In this example, Quantum ESPRESSO and LDA were used to calculate the formation energies for 8 crystals of space group Pm that contain boron, and the results are collected in the table below. Keep in mind that the mean atomic mass needs no calculation of this kind, since the formula already fixes it.

```json
[
  {"crystal": "FeCo2NiB4", "formation energy (eV/atom)": -0.469, "mean atomic mass (u)": 34},
  {"crystal": "Fe2CoNiB4", "formation energy (eV/atom)": -0.463, "mean atomic mass (u)": 34},
  {"crystal": "MnFe2NiB4", "formation energy (eV/atom)": -0.457, "mean atomic mass (u)": 34},
  {"crystal": "Mn2Fe5CoB4", "formation energy (eV/atom)": -0.407, "mean atomic mass (u)": 41},
  {"crystal": "Mn2Fe5NiB4", "formation energy (eV/atom)": -0.390, "mean atomic mass (u)": 41},
  {"crystal": "Mn2Fe5PtB4", "formation energy (eV/atom)": -0.337, "mean atomic mass (u)": 52},
  {"crystal": "Fe2NiPdB4", "formation energy (eV/atom)": -0.300, "mean atomic mass (u)": 40},
  {"crystal": "In7BAs2P6", "formation energy (eV/atom)": -0.107, "mean atomic mass (u)": 72}
]
```

Looking down the column, In7BAs2P6 has the highest formation energy in the table (−0.107 eV/atom), while FeCo2NiB4 has the lowest (−0.469 eV/atom). Next, compare formation energy and mean atomic mass. In this table, a higher formation energy usually goes along with a higher mean atomic mass. Exceptions do occur, such as Fe2NiPdB4 compared with Mn2Fe5CoB4. With −0.300 eV/atom against −0.407 eV/atom, Fe2NiPdB4 has the higher formation energy, but its mean atomic mass (40 u) is lower than that of Mn2Fe5CoB4 (41 u). Of the crystals listed, 5 contain nickel. Their mean formation energy is −0.416 eV/atom, while the others have a mean of −0.284 eV/atom.